For 18 crystals that contain zinc, I ran PBE calculations in the unnamed code and collected the longitudinal speed of sound, elastic constant C12 and elastic constant C44 in the table below.

```
crystal        structure  longitudinal speed of sound (km/s)  C12 (GPa)  C44 (GPa)
ZnHgTeS            P-4m2                                 3.2      23.70         12
ZnCd2Se2S          I-4m2                                 3.9      27.10         27
ZnTe            wurtzite                                 3.7      31.06         18
ZnPbSeS              R3m                                 3.2      31.07         10
Zn2TeSe              R3m                                 3.9      31.76         21
LaZnSbO           P4/nmm                                 3.7      38.13         10
Mg3Zn3TeSe3S2       P31m                                 4.5      38.93         17
CdZnS2               R3m                                 4.5      41.33         20
ZnBe3Se3S            R3m                                 5.7      42.56         41
Zn2CdHgS4           P3m1                                 4.1      43.71         19
MgZn2Cd2S5           R3m                                 4.7      44.81         19
ZnSiAs2            I-42d                                 5.2      45.24         55
ZnBe3Se4           P-43m                                 5.3      49.16         55
MgZn4S5              R3m                                 5.4      49.50         24
ZnCuO2             P-4m2                                 5.5      73.67         47
ZnCuO2              P3m1                                 5.5     113.97         25
MgZnGe2O6             R3                                 6.9     132.70         47
ZnBe3O4            I-42m                                 9.1     136.79        144
```

There is a tendency for the elastic constant C12 to be higher where the longitudinal speed of sound is higher. Compare ZnBe3Se3S with ZnBe3Se4: at 5.7 km/s against 5.3 km/s, the longitudinal speed of sound of ZnBe3Se3S is higher, while its elastic constant C12 of 42.56 GPa is lower than the 49.16 GPa of ZnBe3Se4. For the 3 crystals that contain beryllium, the mean longitudinal speed of sound comes to 6.7 km/s, compared with 4.5 km/s for all other entries.